# The effective electron mass, band gap and mean nearest-neighbour distance of crystals of space group I4mm

The table below gives the effective electron mass, band gap and mean nearest-neighbour distance of 19 crystals of space group I4mm, calculated with r2SCAN in the unnamed plane-wave code. Not every crystal in this list is necessarily one that can be made. Calculations like these do not decide that, and some of the crystals exist only on paper.

| crystal | electron mass (mₑ) | band gap (eV) | mean nearest-neighbour distance (Å) |
|---|---|---|---|
| BaMg3Nb2Al2O12 | 0.610 | 1.3 | 1.9277 |
| HfTiGe2O6 | 0.433 | 1.9 | 1.9483 |
| KNa2LiO2 | 0.418 | 2.3 | 2.1155 |
| KNa2AuO2 | 1.016 | 2.4 | 2.1972 |
| BaSr3Zr2Sn2O12 | 0.334 | 3.3 | 2.2131 |
| Cs2PtClF5 | 1.792 | 2.9 | 2.2760 |
| Y4Cu4Se3SO4 | 0.302 | 1.8 | 2.3277 |
| Cs2PtCl5F | 1.068 | 2.3 | 2.5310 |
| LaBiTeO2 | 0.206 | 1.2 | 2.5726 |
| Ca4BiPO | 0.281 | 1.4 | 2.5945 |
| Ca4BiAsO | 0.272 | 1.5 | 2.6284 |
| Ca4BiSbO | 0.245 | 1.3 | 2.7120 |
| Ac4BrCl3O4 | 0.519 | 4.9 | 2.7551 |
| Ac4Br3ClO4 | 0.507 | 4.8 | 2.7803 |
| BaSrCa2Sb2O | 0.209 | 1.0 | 2.8071 |
| BaSr2CaSb2O | 0.246 | 1.3 | 2.8250 |
| K2SiI5Br | 0.288 | 0.5 | 2.8903 |
| Rb2SiI5Br | 0.310 | 0.5 | 2.9087 |
| Ba4I2BrClF4 | 0.522 | 5.0 | 2.9183 |

Of all the crystals listed, Cs2PtClF5 has the largest effective electron mass (1.792 mₑ) and LaBiTeO2 the smallest (0.206 mₑ). You will see that effective electron mass and band gap tend to rise together: where the effective electron mass is larger, the band gap is mostly larger as well. A counterexample is BaMg3Nb2Al2O12, which has a larger effective electron mass than BaSr3Zr2Sn2O12 (0.610 mₑ against 0.334 mₑ) and still a band gap that is smaller (1.3 eV against 3.3 eV). The same thing happens for Cs2PtCl5F and Ac4Br3ClO4. Although Cs2PtCl5F has the larger effective electron mass of the two (1.068 mₑ compared with 0.507 mₑ), its band gap (2.3 eV) is smaller than that of Ac4Br3ClO4 (4.8 eV). The 3 crystals that contain fluorine have a mean effective electron mass of 1.127 mₑ. For the others the mean is 0.387 mₑ.